Calculated band gap, formation energy and lattice parameter a of crystals of space group P-6m2 that contain phosphorus

For 13 crystals of space group P-6m2 that contain phosphorus, the table gives the band gap, formation energy and lattice parameter a as we calculate them with rVV10, using the unnamed plane-wave code.

| crystal | band gap (eV) | formation energy (eV/atom) | a (Å) |
|---|---|---|---|
| YPbPI2 | 0.6 | -0.7051 | 4.537 |
| ScPbPI2 | 0.6 | -0.6801 | 4.329 |
| ScPbPBr2 | 1.0 | -0.7882 | 4.283 |
| ScPbPCl2 | 0.7 | -0.8535 | 4.254 |
| InBP2 | 0.0 | 0.9466 | 3.918 |
| GaBP2 | 0.2 | 0.4312 | 3.636 |
| InBPN | 0.5 | 0.3726 | 3.444 |
| MoPBr | 0.0 | -0.0637 | 3.299 |
| RePBr | 0.0 | 0.2685 | 3.248 |
| Al2B2PN3 | 0.0 | 0.9263 | 3.226 |
| GaBPN | 0.9 | -0.0966 | 3.225 |
| BP | 0.7 | -0.0698 | 3.218 |
| AlBPN | 0.8 | -0.5369 | 3.176 |

Crystals with a larger band gap mostly have a lower formation energy. GaBPN and YPbPI2 go against this tendency: GaBPN has the larger band gap (0.9 eV against 0.6 eV), yet its formation energy is higher, -0.0966 eV/atom against -0.7051 eV/atom.